# The elastic constant C13, bulk modulus, elastic constant C33 and formation energy of crystals of space group P-62m

The values in the table were not taken from experiment but calculated with PBEsol in the unnamed code: they gave the elastic constant C13, bulk modulus, elastic constant C33 and formation energy of 9 crystals of space group P-62m.

| crystal | C13 (GPa) | bulk modulus (GPa) | C33 (GPa) | formation energy (eV/atom) |
|---|---|---|---|---|
| NiRu2 | 193 | 307.25 | 548 | 0.1102 |
| TaPdSi | 169 | 222.11 | 307 | −0.6153 |
| HfMoSi | 150 | 195.88 | 262 | −0.6756 |
| TiMoGe | 133 | 186.53 | 252 | −0.4586 |
| HfAgSn | 108 | 116.81 | 134 | −0.1568 |
| YCdPd | 85 | 93.23 | 97 | −0.7032 |
| Cd6SeS5 | 58 | 79.75 | 142 | −0.5018 |
| Ca6SeS5 | 26 | 58.74 | 139 | −2.1013 |
| ThRb2F6 | 22 | 45.19 | 122 | −3.6014 |

When the crystals were compared by formation energy and by bulk modulus, a higher formation energy was mostly matched by a higher bulk modulus. For HfAgSn compared with TaPdSi, the tendency was reversed. The formation energy was −0.1568 eV/atom against −0.6153 eV/atom, while the bulk modulus was 116.81 GPa against 222.11 GPa, so HfAgSn had the higher formation energy and still the lower bulk modulus. In this set, the formation energy ranged from −3.6014 eV/atom for ThRb2F6 to 0.1102 eV/atom for NiRu2.